**Computed gap between filled and empty levels, outward shift of the neighbours and maximum shift of a host atom of point defects in crystals that contain selenium**

Here are 7 point defects in crystals that contain selenium. For each one we give the gap between filled and empty levels, outward shift of the neighbours and maximum shift of a host atom, calculated with r2SCAN+rVV10 in the unnamed plane-wave code.

```
crystal     crystal structure                                                           defect  gap between filled and empty levels (eV)  mean outward shift of neighbours (Å)  max. shift of a host atom (Å)
GeSnTeSe                   Pm      Ge-on-Sn antisite (next to 2 Se and 1 Te), cell of 32 atoms                                     0.630                                  -0.1                            0.1
GeSnSeS                    Pm       S-on-Se antisite (next to 2 Ge and 1 Sn), cell of 32 atoms                                     0.856                                  -0.1                            0.1
BiSb3Te5Se                R3m                Te-on-Sb antisite (site 1 of 3), cell of 30 atoms                                     0.000                                   0.0                            0.2
Zn4SeS3                  P3m1                        S vacancy (site 1 of 3), cell of 31 atoms                                     1.597                                  -0.2                            0.6
Mo2Te3Se                 P3m1                       Te vacancy (site 1 of 3), cell of 23 atoms                                     0.240                                  -0.1                            0.1
W3MoTe4Se4                 Pm  Mo-on-W antisite (next to 2 Se, 4 Te and 2 W), cell of 24 atoms                                     0.000                                   0.0                            0.0
GeBi3SbSe7               P3m1                Sb-on-Se antisite (site 5 of 7), cell of 36 atoms                                     0.000                                   0.0                            0.1
```

Among the crystals that contain tellurium, 4 in all, the mean gap between filled and empty levels is 0.217 eV. Among the others it is 0.818 eV. In most cases a larger outward shift of the neighbours goes with a smaller gap between filled and empty levels.